The table lists the mean nearest-neighbour distance and work function of 13 films with (010) faces that contain tungsten, calculated with PBEsol in the unnamed plane-wave code.

```json
[
  {"crystal": "TaNbVWO8(010)", "crystal structure": "Imm2", "film": "10.2 Å", "mean nearest-neighbour distance (Å)": 1.918, "work function (eV)": 4.2},
  {"crystal": "Nb2VWO8(010)", "crystal structure": "Cmm2", "film": "3.4 Å", "mean nearest-neighbour distance (Å)": 1.936, "work function (eV)": 5.0},
  {"crystal": "TaWN2(010)", "crystal structure": "Cm", "film": "7.6 Å", "mean nearest-neighbour distance (Å)": 1.978, "work function (eV)": 4.0},
  {"crystal": "Ru2W2SeO7(010)", "crystal structure": "–", "film": "14 Å, Se at the surface", "mean nearest-neighbour distance (Å)": 1.998, "work function (eV)": 4.7},
  {"crystal": "WP2(010)", "crystal structure": "C2/m", "film": "7.9 Å", "mean nearest-neighbour distance (Å)": 2.377, "work function (eV)": 4.9},
  {"crystal": "MnW(010)", "crystal structure": "Cmm2", "film": "4.2 Å", "mean nearest-neighbour distance (Å)": 2.458, "work function (eV)": 4.8},
  {"crystal": "W3Si4Ge2(010)", "crystal structure": "C2/m", "film": "4.6 Å", "mean nearest-neighbour distance (Å)": 2.517, "work function (eV)": 4.6},
  {"crystal": "WMoSi3Ge(010)", "crystal structure": "Amm2", "film": "4.6 Å", "mean nearest-neighbour distance (Å)": 2.528, "work function (eV)": 4.5},
  {"crystal": "TaWSi4(010)", "crystal structure": "Cmmm", "film": "8.0 Å", "mean nearest-neighbour distance (Å)": 2.535, "work function (eV)": 4.3},
  {"crystal": "WMo2(010)", "crystal structure": "C2/m", "film": "4.4 Å", "mean nearest-neighbour distance (Å)": 2.550, "work function (eV)": 4.5},
  {"crystal": "Ta3WMo2(010)", "crystal structure": "Amm2", "film": "8.0 Å", "mean nearest-neighbour distance (Å)": 2.588, "work function (eV)": 4.0},
  {"crystal": "TaW6(010)", "crystal structure": "Fmmm", "film": "4.5 Å", "mean nearest-neighbour distance (Å)": 2.597, "work function (eV)": 4.7},
  {"crystal": "TaW3Mo(010)", "crystal structure": "Fmm2", "film": "9.0 Å", "mean nearest-neighbour distance (Å)": 2.692, "work function (eV)": 4.8}
]
```

No clear trend links the work function to the mean nearest-neighbour distance among these crystals. Splitting the table, the 6 crystals that contain tantalum give a mean work function of 4.3 eV, while the others give 4.7 eV.